Using MACE 0.3.16 at the MACE-MPA-0 level, I obtained the minimum optical phonon frequency, volume per atom and formation energy for 10 crystals that contain molybdenum, as tabulated below.

| crystal | min. optical phonon at Γ (cm⁻¹) | volume per atom (Å³) | formation energy (eV/atom) |
|---|---|---|---|
| Ag3Mo (Fm-3m) | 104 | 17.8 | 0.6441 |
| AgMo (P2_1/m) | 85 | 16.9 | 0.4080 |
| Hf2TiMoSi2 (P2_1/m) | 85 | 16.7 | -0.7227 |
| Ti3MoGe4 (R3) | 83 | 16.0 | -0.4375 |
| CoRu2Mo (P4/mmm) | 114 | 13.5 | 0.0251 |
| NbNi6Mo (P-6m2) | 100 | 12.2 | -0.1638 |
| HfMoN2 (P4/nmm) | -63 | 11.2 | -1.0460 |
| TaNbMoC3 (P3m1) | -48 | 11.1 | -0.3543 |
| TaWMoN3 (P-6) | 36 | 10.8 | -0.4207 |
| CrMo2N3 (R32) | 83 | 9.4 | -0.3681 |

- Of all entries, CoRu2Mo has the highest minimum optical phonon frequency (114 cm⁻¹) and HfMoN2 the lowest (-63 cm⁻¹).
- A higher formation energy mostly goes along with a higher minimum optical phonon frequency in this set.
- An exception: TaNbMoC3 has a higher formation energy than Hf2TiMoSi2 (-0.3543 eV/atom against -0.7227 eV/atom), yet its minimum optical phonon frequency of -48 cm⁻¹ is lower than the 85 cm⁻¹ of Hf2TiMoSi2.
- Among the crystals, 3 contain nitrogen. Their mean minimum optical phonon frequency is 19 cm⁻¹, compared with 75 cm⁻¹ for the others.

The table lists the computed phonon frequencies, with imaginary ones written as negative values. A structure with such a frequency is not stable in the form I considered.